The table lists the band gap and ionisation energy of 8 films that contain gallium, which we calculate with LDA in CP2K. The crystal structures stem from an earlier PBEsol relaxation.

| crystal | crystal structure | film | band gap (eV) | ionisation energy (eV) |
|---|---|---|---|---|
| GaSb(10-10) | wurtzite | 11.2 Å | 0.365 | 4.607 |
| Ga2In3As2P3(11-20) | R3m | 6.1 Å | 0.387 | 5.269 |
| GaInN2(010) | Cm | 5.0 Å | 0.593 | 5.685 |
| Sc2GaN3(001) | I4/mmm | 6.6 Å | 0.853 | 3.821 |
| Ga2In2BiP3(010) | Cm | 4.1 Å | 1.418 | 5.262 |
| GaInSbP(11-20) | P3m1 | 4.2 Å | 1.562 | 5.473 |
| GaN(110) | zinc blende | 6.4 Å | 1.604 | 6.138 |
| GaInO3(0001) | R-3 | 18.8 Å | 1.608 | 6.664 |

The ionisation energy reaches its maximum for GaInO3(0001) (6.664 eV) and its minimum for Sc2GaN3(001) (3.821 eV). Crystals with a larger band gap mostly have a higher ionisation energy as well.

One exception involves Sc2GaN3(001) and Ga2In3As2P3(11-20). The band gap of Sc2GaN3(001) is larger (0.853 eV against 0.387 eV), but its ionisation energy is lower (3.821 eV against 5.269 eV). Splitting the table, we find a mean ionisation energy of 5.671 eV for the 5 crystals that contain indium and of 4.855 eV for all others.